Here we look at 11 films with (001) faces. For each one, the table gives the work function and density of states near the Fermi level, calculated with PBEsol using Quantum ESPRESSO 7.5.

| crystal | crystal structure | film | work function (eV) | DOS within 0.2 eV of the Fermi level (states/eV per atom) |
|---|---|---|---|---|
| CsSeO4(001) | I4_1/amd | 10.9 Å | 7.5 | 1.371 |
| ReMo2(001) | Fmmm | 13.2 Å | 4.8 | 1.076 |
| VO2(001) | rutile | 4.2 Å | 4.8 | 0.363 |
| Cu2AuSn(001) | Cmcm | 6.6 Å | 4.7 | 0.385 |
| GeSb(001) | rock salt | 11.4 Å | 4.6 | 0.460 |
| Ta(001) | Pm-3n | 3.3 Å | 4.4 | 1.889 |
| Ni3Sn2Bi2(001) | C2/m | 5.2 Å | 4.1 | 0.628 |
| LiAg2(001) | – | 14 Å, Ag at the surface | 4.1 | 0.299 |
| ZrHf2C3(001) | – | 14 Å, Zr at the surface | 4.0 | 0.128 |
| VWMo2(001) | – | 10 Å, V at the surface | 4.0 | 0.893 |
| Sr4AuAsC2(001) | – | 10 Å, As at the surface | 2.8 | 0.946 |

Among these crystals, the density of states near the Fermi level is highest for Ta(001), where it reaches 1.889 states/eV per atom. It is lowest for ZrHf2C3(001), at 0.128 states/eV per atom. It is natural to ask whether the density of states near the Fermi level and the work function are linked. For the crystals in this table, there is no clear sign that they are.